### Crystals that contain aluminium and their calculated volume per atom, minimum direct gap, effective hole mass and formation energy

For this part of the work we calculated the volume per atom, minimum direct gap, effective hole mass and formation energy of 6 crystals that contain aluminium, using PBE as implemented in SIESTA 5.4.2, and the results are collected in the table below.

| crystal | structure | volume per atom (Å³) | minimum direct gap (eV) | hole mass (mₑ) | formation energy (eV/atom) |
|---|---|---|---|---|---|
| Y2Sc3Al2N7 | Imm2 | 11.7 | 0.72 | 0.38 | -1.72 |
| ScAl2In3N6 | Cm | 14.1 | 1.27 | 1.35 | -0.74 |
| Al4As3P | P-43m | 23.1 | 1.42 | 0.26 | -0.55 |
| LuMgAlO4 | I4mm | 11.2 | 1.56 | 1.18 | -2.43 |
| Al5In2P7 | R3m | 22.7 | 1.80 | 0.35 | -0.50 |
| MgAl2Se4 | spinel | 23.1 | 2.04 | 0.66 | -1.02 |

As the formation energy becomes higher, the volume per atom generally becomes larger as well, though a few crystals may depart from this pattern. Against this trend, Al5In2P7 combines a higher formation energy than MgAl2Se4 (-0.50 eV/atom versus -1.02 eV/atom) with a volume per atom that is smaller (22.7 Å³ versus 23.1 Å³). The highest formation energy in the table belongs to Al5In2P7 (-0.50 eV/atom), and the lowest to LuMgAlO4 (-2.43 eV/atom).